**Calculated volume per atom and density of crystals with the fcc structure**

Listed below are volume per atom and density of 10 crystals with the fcc structure. Every value was calculated with PBE using VASP.

| crystal | volume per atom (Å³) | density (g/cm³) |
|---|---|---|
| Tc | 14.48 | 11.1 |
| Ho | 31.03 | 8.8 |
| Er | 33.60 | 8.3 |
| Nb | 18.72 | 8.2 |
| Yb | 35.11 | 8.2 |
| Gd | 32.91 | 7.9 |
| Cr | 11.85 | 7.3 |
| Pm | 36.27 | 6.6 |
| Se | 20.32 | 6.5 |
| N | 7.59 | 3.1 |

At the top of the range, Pm reaches a volume per atom of 36.27 Å³. At the bottom stands N with 7.59 Å³. No clear link between the density and the volume per atom can be seen here. Recall that density equals mean atomic mass over volume per atom. For masses in u and volumes in Å³, the factor 1.6605 converts the quotient to g/cm³. Er and Nb have nearly the same density, 8.3 g/cm³ and 8.2 g/cm³, yet clearly different values of volume per atom: 33.60 Å³ and 18.72 Å³.